Crystals of the CsCl type: density, volume per atom, net spin moment per atom and degree of spin polarisation near the Fermi level

This entry collects the density, volume per atom, net spin moment per atom and degree of spin polarisation near the Fermi level of 9 crystals of the CsCl type. All values come from optB86b-vdW calculations run in VASP 6.6.1.

```
crystal  density (g/cm³)  volume per atom (Å³)  net moment per atom (μB)  degree of spin polarisation (%)
FePd               9.785                 13.77                      1.68                            85.99
FeNi               8.448                 11.26                      1.69                            82.77
MnAl               5.426                 12.54                      0.93                            82.46
MnCo               8.380                 11.28                      2.00                            80.25
FeCo               8.547                 11.15                      2.21                            68.75
MnFe               8.487                 10.84                      1.52                            51.65
ZnFe               8.268                 12.17                      0.98                            50.38
MnZn               7.695                 12.98                      1.40                            45.76
MnPt              13.970                 14.86                      2.22                            42.49
```

At 13.970 g/cm³, the density of MnPt is the highest listed, whereas that of MnAl, at 5.426 g/cm³, is the lowest. There is a broad tendency for the density to follow the net spin moment per atom, so that a larger net spin moment per atom mostly comes with a higher density. Among the crystals that break the pattern are MnCo and FePd, where a larger net spin moment per atom for MnCo (2.00 μB against 1.68 μB) goes with a lower density (8.380 g/cm³ against 9.785 g/cm³). Although FeCo and MnPt are almost equal in net spin moment per atom (2.21 μB and 2.22 μB), they differ markedly in density (8.547 g/cm³ and 13.970 g/cm³).